# Crystals of space group I-42m that contain oxygen: mean nearest-neighbour distance and band gap

This screening covers 11 crystals of space group I-42m that contain oxygen. For each crystal, the mean nearest-neighbour distance and band gap were computed at the r2SCAN level using the unnamed code.

<table>
<tr><th>crystal</th><th>mean nearest-neighbour distance (Å)</th><th>band gap (eV)</th></tr>
<tr><td>ZrHf3O8</td><td>2.0600</td><td>5.04</td></tr>
<tr><td>Hf3SnO8</td><td>2.0291</td><td>4.45</td></tr>
<tr><td>LaLuSc2O6</td><td>2.1206</td><td>3.93</td></tr>
<tr><td>Zr2HfTiO8</td><td>1.9795</td><td>3.91</td></tr>
<tr><td>Hf3TiO8</td><td>1.9725</td><td>3.88</td></tr>
<tr><td>YAl2BiO6</td><td>1.9897</td><td>3.23</td></tr>
<tr><td>KTi2BiO6</td><td>2.0801</td><td>2.50</td></tr>
<tr><td>VAg3O4</td><td>1.9464</td><td>0.86</td></tr>
<tr><td>AlCd2AgO4</td><td>1.9503</td><td>0.28</td></tr>
<tr><td>SrLaZr2O6</td><td>2.2018</td><td>0.00</td></tr>
<tr><td>SrNbAl2O6</td><td>1.9784</td><td>0.00</td></tr>
</table>

The 4 crystals that contain hafnium have a mean band gap of 4.32 eV. For the others, the mean is 1.54 eV. No clear trend links the band gap to the mean nearest-neighbour distance here.